The table below lists the volumes per atom of 12 crystals that contain strontium, as calculated with PET-OMat-S in UPET 0.3.1. The mean atomic mass was determined from the chemical formula and not from the calculations.

| crystal | mean atomic mass (u) | volume per atom (Å³) |
|---|---|---|
| BaSrBi2O6 (Cm) | 74 | 16.7 |
| Sr2AlPd2 (Fdd2) | 83 | 25.1 |
| SrAlSnH (P3m1) | 59 | 22.6 |
| BaSrCaReS6 (I-4) | 64 | 24.6 |
| Sr2CrCuO4 (P4/mmm) | 44 | 14.0 |
| Sr2PdTeO6 (I4/m) | 51 | 13.8 |
| Sr2ZrSnO6 (I4/m) | 48 | 14.0 |
| Sr2VGaN4 (P4mm) | 44 | 14.3 |
| Sr2MgMoO6 (Fm-3m) | 39 | 12.7 |
| SrGaNi2Si (I4mm) | 61 | 17.6 |
| Sr2TaInO6 (I4/m) | 57 | 13.8 |
| Sr2AgO4 (I4/mmm) | 50 | 14.9 |

The mean atomic mass and the volume per atom generally rose together: a higher mean atomic mass mostly went with a larger volume per atom. This tendency did not hold for Sr2PdTeO6 and Sr2VGaN4. Although Sr2PdTeO6 had the higher mean atomic mass (51 u against 44 u), its volume per atom of 13.8 Å³ was smaller than the 14.3 Å³ of Sr2VGaN4. The largest volume per atom in the table was that of Sr2AlPd2 (25.1 Å³), and the smallest was that of Sr2MgMoO6 (12.7 Å³).